# Crystals with the wurtzite structure: transverse speed of sound, lattice parameter c, density and bulk modulus

This screening covers 11 crystals with the wurtzite structure. For each crystal, the transverse speed of sound, lattice parameter c, density and bulk modulus were computed at the SevenNet-l3i5 level using SevenNet.

\begin{tabular}{lrrrr}
\hline
crystal & transverse speed of sound (km/s) & c (Å) & density (g/cm³) & bulk modulus (GPa) \\
\hline
GePb & 0.8 & 7.56 & 6.96 & 33.5 \\
CdTe & 1.4 & 7.67 & 5.47 & 36.7 \\
MgTe & 1.7 & 7.48 & 3.65 & 31.4 \\
TaAs & 1.8 & 8.52 & 10.27 & 161.2 \\
ZnTe & 1.8 & 7.18 & 5.40 & 44.0 \\
SiSn & 2.5 & 7.05 & 4.32 & 50.0 \\
InN & 2.8 & 5.79 & 6.64 & 126.4 \\
GaN & 4.0 & 5.24 & 5.93 & 175.1 \\
AlN & 6.0 & 5.01 & 3.20 & 197.8 \\
SiC & 6.2 & 5.07 & 3.17 & 216.0 \\
BN & 9.0 & 4.22 & 3.45 & 379.5 \\
\hline
\end{tabular}

In this table, density and lattice parameter c mostly rise together. A few crystals may depart from this. The trend does not hold for GaN and MgTe. GaN has a higher density than MgTe (5.93 g/cm³ and 3.65 g/cm³). Its lattice parameter c of 5.24 Å is still smaller than the 7.48 Å of MgTe. InN and CdTe likewise depart from the tendency. Of the two, InN has the higher density (6.64 g/cm³ against 5.47 g/cm³). Its lattice parameter c (5.79 Å) is still smaller than that of CdTe (7.67 Å). Along BN 3.45 g/cm³, AlN 3.20 g/cm³, GaN 5.93 g/cm³, InN 6.64 g/cm³, the density goes up at some steps and down at others. Only one element changes, moving down a single group. Of all crystals listed, TaAs has the highest density (10.27 g/cm³). SiC has the lowest density (3.17 g/cm³).